Calculated electron affinity, ionisation energy and band gap of films that contain potassium

Below you will find 6 films that contain potassium, together with their electron affinity, ionisation energy and band gap. These numbers were calculated using VASP and PBE+D4. A separate method, PBEsol, was used to relax the crystal structures before these calculations were run.

| crystal | crystal structure | film | electron affinity (eV) | ionisation energy (eV) | band gap (eV) |
|---|---|---|---|---|---|
| KCaCO3F(11-20) | – | 8 Å, O at the surface | 1.83 | 5.7 | 3.916 |
| KNaI2(11-20) | R-3m | 7.1 Å | 2.04 | 5.3 | 3.215 |
| K3Ca3C3S2O7F3(11-20) | – | 8 Å, S at the surface | 2.14 | 5.5 | 3.390 |
| K3Ca3Se2C3O7F3(11-20) | – | 8 Å, Se at the surface | 2.26 | 5.1 | 2.797 |
| KTlCl2(10-10) | P-3m1 | 11.2 Å | 2.36 | 6.0 | 3.675 |
| K2ZnCdBi2(11-20) | P-6m2 | 9.6 Å | 3.18 | 3.8 | 0.625 |

The highest ionisation energy in this table is that of KTlCl2(10-10), 6.0 eV, while the lowest is that of K2ZnCdBi2(11-20), 3.8 eV. There is a tendency here: the higher the ionisation energy, the larger the band gap. It does not hold for every pair. Not every pair follows this. The band gap of KTlCl2(10-10) (3.675 eV) is smaller than that of KCaCO3F(11-20) (3.916 eV), even though KTlCl2(10-10) has a higher ionisation energy, 6.0 eV against 5.7 eV.